A survey of crystals that contain germanium by calculated maximum atomic spin moments

For 17 crystals that contain germanium, the maximum atomic spin moments listed here were calculated with PBEsol, using GPAW 26.7.0. Before these calculations, the structures were relaxed with another method, PBE. The mean atomic mass in the table is not a result of the calculations but follows from the formula.

| crystal | mean atomic mass (u) | max. spin moment of an atom (μB) |
|---|---|---|
| Ti3Co3Si2Ge (P-6) | 49.9 | 0.0 |
| HfVGe2 (R-3m) | 93.7 | 0.5 |
| HfFe6Ge6 (P6/mmm) | 73.0 | 1.7 |
| Co2PdIrGe2 (P-6m2) | 93.6 | 1.2 |
| LaMnFeGe2 (I-4m2) | 79.0 | 2.7 |
| FeCoSiGe (P2_1) | 53.9 | 0.8 |
| YMn6GeSn5 (P-6m2) | 83.4 | 2.2 |
| SrNbCrGeO6 (F-43m) | 40.1 | 2.5 |
| Ru4SiGe (P-6m2) | 84.2 | 0.4 |
| LaCrGe3 (P6_3/mmc) | 81.8 | 1.5 |
| Co2SiGe (Pmn2_1) | 54.6 | 0.3 |
| Co2Ni2SiGe (P3m1) | 56.0 | 0.0 |
| ZnFe2Ge (P4/mmm) | 62.4 | 0.8 |
| YMn6Si4Ge2 (P6/mmm) | 52.0 | 1.9 |
| YMn6Ge5Sn (P-6m2) | 69.3 | 2.0 |
| YMn6Si3Ge2Sn (P-6m2) | 59.0 | 1.9 |
| Fe3Mo3Ge2 (Pmmm) | 75.1 | 2.3 |

Among the 5 crystals that contain cobalt, the mean maximum atomic spin moment is 0.5 μB, compared with 1.7 μB for the remaining ones. In this table the maximum atomic spin moment and the mean atomic mass show no clear relation.